## The maximum atomic spin moment, lattice parameter a and formation energy of crystals of space group P-3c1

For 12 crystals of space group P-3c1, the following table gives the maximum atomic spin moment, lattice parameter a and formation energy. All values were calculated with PBE+U, using VASP.

| crystal | max. spin moment of an atom (μB) | a (Å) | formation energy (eV/atom) |
|---|---|---|---|
| Fe2Co2Ru2O9 | 4.22 | 5.14 | -1.43 |
| Mg2Nb2Fe2O9 | 3.74 | 5.27 | -2.68 |
| Cr4Tl2O9 | 2.98 | 5.34 | -1.85 |
| Ca2Ta2V2O9 | 2.67 | 5.53 | -3.07 |
| Ti2Zn2Cr2O9 | 2.91 | 5.14 | -2.61 |
| SrV2Ge2O8 | 1.88 | 5.53 | -2.44 |
| Mn4Re2O9 | 4.56 | 5.41 | -1.93 |
| Nb2Zn2Ni2O9 | 1.79 | 5.23 | -2.21 |
| Mg2Nb2Ni2O9 | 1.79 | 5.20 | -2.60 |
| Ta2Zn2Co2O9 | 2.71 | 5.22 | -2.36 |
| Nb2Mn2Ni2O9 | 4.56 | 5.30 | -2.30 |
| Ta2Zn2Ni2O9 | 1.79 | 5.21 | -2.35 |

Dividing the table into the 4 crystals that contain zinc and those that do not gives mean lattice parameter a values of 5.20 Å and 5.34 Å respectively. In this table, maximum atomic spin moment and lattice parameter a show no clear relation to each other.